# A table of outward shift of the neighbours and maximum shift of a host atom for arsenic vacancies

Using SevenNet with SevenNet-l3i5+D3(BJ), we obtained the outward shift of the neighbours and maximum shift of a host atom of 8 arsenic vacancies, listed below.

| crystal | crystal structure | defect | mean outward shift of neighbours (Å) | max. shift of a host atom (Å) |
|---|---|---|---|---|
| B5SbAs4 | R3m | As vacancy (site 2 of 4), cell of 29 atoms | 0.0 | 0.1 |
| Ga6As5P | P3m1 | As vacancy (site 3 of 5), cell of 35 atoms | -0.3 | 0.4 |
| AlGa7As8 | Pm | As vacancy (site 6 of 6), cell of 31 atoms | -0.4 | 0.8 |
| Al2AsP | P-4m2 | As vacancy, cell of 31 atoms | -0.4 | 0.4 |
| Ga4In2SbAs5 | P3m1 | As vacancy (site 1 of 5), cell of 35 atoms | -0.4 | 1.2 |
| GaAlAs2 | R3m | As vacancy (next to 3 Al and 1 Ga), cell of 27 atoms | -0.4 | 0.6 |
| Al5SbAs3P | R3m | As vacancy (site 3 of 3), cell of 29 atoms | -0.4 | 0.8 |
| In3SbAs2 | P3m1 | As vacancy (site 1 of 4), cell of 35 atoms | -0.5 | 0.9 |

The maximum shift of a host atom and the outward shift of the neighbours broadly move in opposite directions: where the maximum shift of a host atom is larger, the outward shift of the neighbours is mostly smaller. The trend does not hold for the As vacancy in Ga4In2SbAs5 and the As vacancy in In3SbAs2. Although the As vacancy in Ga4In2SbAs5 has the larger maximum shift of a host atom (1.2 Å versus 0.9 Å), its outward shift of the neighbours of -0.4 Å is larger than the -0.5 Å of the As vacancy in In3SbAs2.